## Table of band gaps for crystals that contain gallium

The table lists the band gaps of 13 crystals that contain gallium, calculated with HSE06@PBE in GPAW. The crystal structures were relaxed beforehand with PBE. No calculation is needed for the mean atomic mass, which follows from the formula.

| crystal | band gap (eV) | mean atomic mass (u) |
|---|---|---|
| AlGa5P6 (Pm) | 2.3 | 46.79 |
| NbGaO4 (Cmmm) | 3.5 | 37.77 |
| GaAgO2 (P6_3/mmc) | 1.8 | 52.40 |
| YGaN2 (P3m1) | 1.8 | 46.66 |
| GaInAsP (P-4m2) | 0.9 | 72.61 |
| AlGa2N3 (P6_3mc) | 3.6 | 34.74 |
| Al3GaB2As6 (Cm) | 1.4 | 51.82 |
| SrGa2P2 (P6_3/mmc) | 0.8 | 57.80 |
| AlGaAg2S4 (I-4) | 2.5 | 55.09 |
| Al2Ga2InAs4P (Cm) | 1.4 | 63.89 |
| GaBAs2 (P-4m2) | 1.1 | 57.59 |
| Al2GaAs3 (I-4m2) | 1.8 | 58.08 |
| YGaN2 (Cm) | 2.3 | 46.66 |

Across the table, the band gap tends to be smaller in crystals whose mean atomic mass is higher. The tendency does not hold for AlGaAg2S4 and YGaN2 (P3m1). Although the mean atomic mass of AlGaAg2S4, 55.09 u, is higher than that of YGaN2 (P3m1), 46.66 u, its band gap of 2.5 eV is larger than the 1.8 eV of YGaN2 (P3m1).

Al2GaAs3 compared with Al3GaB2As6 gives a second exception. Its mean atomic mass is higher (58.08 u against 51.82 u), and its band gap is nevertheless larger (1.8 eV against 1.4 eV). Splitting the table gives a mean band gap of 1.3 eV for the 5 crystals that contain arsenic and 2.3 eV for all others.